The following 13 crystals of two elements are listed with their volume per atom and Young's modulus, as calculated with SevenNet-0+D3(BJ) in the program SevenNet 0.13.0.

| crystal | volume per atom (Å³) | Young's modulus (GPa) |
|---|---|---|
| InTe (R3m) | 35.38 | 19.67 |
| HgTe (zinc blende) | 35.27 | 18.47 |
| CdTe (wurtzite) | 34.80 | 23.12 |
| HgSe (zinc blende) | 29.59 | 21.79 |
| CdBr2 (R-3m) | 29.23 | 21.68 |
| HgS (zinc blende) | 26.02 | 20.91 |
| MgTe (NiAs type) | 25.75 | 50.39 |
| ZnSe (wurtzite) | 22.78 | 60.25 |
| Sn3N4 (I-43d) | 15.09 | 98.91 |
| ZnO (P4_2/mnm) | 12.70 | 79.10 |
| TiO2 (rutile) | 10.51 | 238.61 |
| AlN (wurtzite) | 10.40 | 260.07 |
| BeO (zinc blende) | 6.83 | 357.21 |

As a rule, a higher Young's modulus goes with a smaller volume per atom, though the pattern is not strict. The trend does not hold everywhere. Compared with HgS, CdTe has a higher Young's modulus (23.12 GPa against 20.91 GPa), but its volume per atom is larger (34.80 Å³ against 26.02 Å³). The series HgS 20.91 GPa, HgSe 21.79 GPa, HgTe 18.47 GPa differs only in one element, taken from successive rows of the same group. The Young's modulus does not follow a steady trend along it. Taking the 3 crystals that contain oxygen as a group, their mean Young's modulus is 224.97 GPa. The remaining crystals average 59.53 GPa. The Young's modulus ranges from 18.47 GPa for HgTe to 357.21 GPa for BeO.